# A table of bulk modulus, Debye temperature and volume per atom for crystals that contain nickel

Using SevenNet-0 in SevenNet, we calculated the bulk modulus, Debye temperature and volume per atom of 14 crystals that contain nickel, and the results are listed below. Mean atomic mass needs no calculation of the crystal. It is fixed by the formula.

```
crystal      structure  bulk modulus (GPa)  elastic Debye temperature (K)  volume per atom (Å³)  mean atomic mass (u)
Ni4Pd             C2/m              215.68                         366.12                  11.8                 68.24
Fe2Ni4CuPt        P2/m              203.62                         379.05                  11.8                 75.64
BaSrCoNiO5        Pmmm              105.82                         364.22                  13.5                 46.95
Y4Ti3NiO12         P-1              163.56                         486.49                  11.7                 37.50
Ni2PtSi6         P-3m1              157.21                         208.60                  14.2                 53.44
MnCoNi6         P4/mmm              183.69                         407.61                  11.0                 58.25
Mn3Ni2Pt3         P4mm              220.62                         235.65                  13.5                108.43
NiSiGe          P4/mmm              123.97                         266.51                  14.5                 53.14
MnCoNiPt          Pmm2              148.12                         323.33                  12.2                 91.91
Ni2PdPt         I4/mmm              210.23                         298.96                  13.3                104.72
Ni3Rh       Cu3Au type              242.24                         415.28                  11.8                 69.75
CoNi2Pt           Pmmm              242.77                         342.12                  12.1                 92.85
Ni2IrSi6         P-3m1              161.65                         166.05                  14.1                 53.12
NiCu5AgPt         Pmm2              152.33                         281.87                  12.9                 84.92
```

For Debye temperature, the extremes are Y4Ti3NiO12 (486.49 K), with the highest value, and Ni2IrSi6 (166.05 K), with the lowest value. On the whole, Debye temperature and volume per atom pull in opposite directions here: where the Debye temperature is higher, the volume per atom is usually smaller. Exceptions exist. For BaSrCoNiO5, the Debye temperature is 364.22 K and the volume per atom 13.5 Å³, for NiCu5AgPt they are 281.87 K and 12.9 Å³, so the Debye temperature of BaSrCoNiO5 is higher while its volume per atom is larger. A mean Debye temperature of 213.72 K applies to the 3 crystals that contain silicon, against 354.61 K for all other entries.